Calculated mean nearest-neighbour distance and surface energy across films that contain cadmium

This table gives the mean nearest-neighbour distance and surface energy of 14 films that contain cadmium. Every value was computed with PET-MAD-S 1.6 using UPET.

| crystal | crystal structure | film | mean nearest-neighbour distance (Å) | surface energy (J/m²) |
|---|---|---|---|---|
| ZnCdSeS(11-20) | R3m | 4.1 Å | 2.3365 | 0.36 |
| CdHgS2(100) | Pmn2_1 | 6.2 Å | 2.4680 | 0.34 |
| CdCu2(110) | I4/mmm | 4.4 Å | 2.4722 | 1.14 |
| MgCd3Se2S2(010) | Cm | 10.5 Å | 2.4945 | 0.45 |
| Cd5SeS4(100) | Imm2 | 6.2 Å | 2.4962 | 0.47 |
| Cd2SeS(100) | Pmn2_1 | 6.3 Å | 2.5146 | 0.40 |
| Cd2AsCl(11-20) | P3m1 | 4.5 Å | 2.5295 | 0.18 |
| CdSe(10-10) | wurtzite | 7.5 Å | 2.5779 | 0.32 |
| BaCdAsF(100) | P4/nmm | 6.6 Å | 2.6022 | 0.71 |
| Cd4PbSe5(100) | Imm2 | 4.4 Å | 2.6029 | 0.27 |
| Cd5Te2Se2S(11-20) | R3m | 8.9 Å | 2.6272 | 0.29 |
| BaCdSbF(100) | P4/nmm | 9.3 Å | 2.7003 | 0.59 |
| Cd3Te2Se(11-20) | P3m1 | 6.9 Å | 2.7021 | 0.32 |
| CdAg(110) | CsCl type | 7.0 Å | 2.8927 | 0.80 |

Here, mean nearest-neighbour distance and surface energy show no consistent connection.